We calculate the distance to the site's neighbours, substitution energy and change in volume per atom of 6 point defects in crystals that contain selenium with SOGGA, using VASP 6.6.1, and collect the results in the table below.

```
crystal     crystal structure                      defect  mean distance to neighbours (Å)  substitution energy (eV)  change in volume (%)
InCuSe2                 I-42d  Ca-doped, cell of 32 atoms                            2.776                      -1.6                 4.186
Cu2ZnSnSe4                I-4   Y-doped, cell of 32 atoms                            2.696                      -2.3                 0.664
In2CuAsSe2              I-4m2  Sb-doped, cell of 30 atoms                            2.641                       1.4                 1.332
Zn3Cd2Se4S                R3m  In-doped, cell of 40 atoms                            2.579                       1.0                 0.938
Bi2SeO2                I4/mmm  Au-doped, cell of 25 atoms                            2.545                       2.9                 4.676
MgCr5Se8                F-43m  Mo-doped, cell of 28 atoms                            2.449                       1.6                 0.921
```

- Ca-doped InCuSe2 has the largest distance to the site's neighbours in the table, 2.776 Å, and Mo-doped MgCr5Se8 has the smallest, 2.449 Å.
- The distance to the site's neighbours and the substitution energy mostly move in opposite directions: where the distance to the site's neighbours is larger, the substitution energy is usually lower.
- The tendency breaks for Ca-doped InCuSe2 and Y-doped Cu2ZnSnSe4. With 2.776 Å against 2.696 Å, the distance to the site's neighbours of Ca-doped InCuSe2 is larger, yet its substitution energy (-1.6 eV) is higher than that of Y-doped Cu2ZnSnSe4 (-2.3 eV).

Each defect carries no charge. Atoms that enter or leave the crystal come from or go to the pure elements.